Calculated formation energy, density, lattice parameter a and Fermi velocity for crystals of the CsCl type

The table lists formation energy, density, lattice parameter a and Fermi velocity for 7 crystals of the CsCl type, calculated with PBEsol in the unnamed code.

| crystal | formation energy (eV/atom) | density (g/cm³) | a (Å) | mean Fermi velocity (×10⁵ m/s) |
|---|---|---|---|---|
| CuIr | 0.320 | 16.75 | 2.938 | 3.114 |
| PtSi | −0.289 | 13.12 | 3.045 | 9.724 |
| TiTa | 0.109 | 11.27 | 3.231 | 3.680 |
| ZrAg | −0.007 | 8.47 | 3.392 | 2.946 |
| TiNb | 0.068 | 6.97 | 3.224 | 3.943 |
| SiSn | 0.370 | 5.96 | 3.445 | 14.732 |
| SrLi | 0.026 | 2.14 | 4.184 | 4.585 |

Crystals with a higher density mostly have a smaller lattice parameter a. The trend breaks for TiTa and TiNb. Although the density of TiTa is higher, at 11.27 g/cm³ against 6.97 g/cm³, its lattice parameter a of 3.231 Å is larger than the 3.224 Å of TiNb. SrLi has the largest lattice parameter a in the table, 4.184 Å, and CuIr the smallest, 2.938 Å.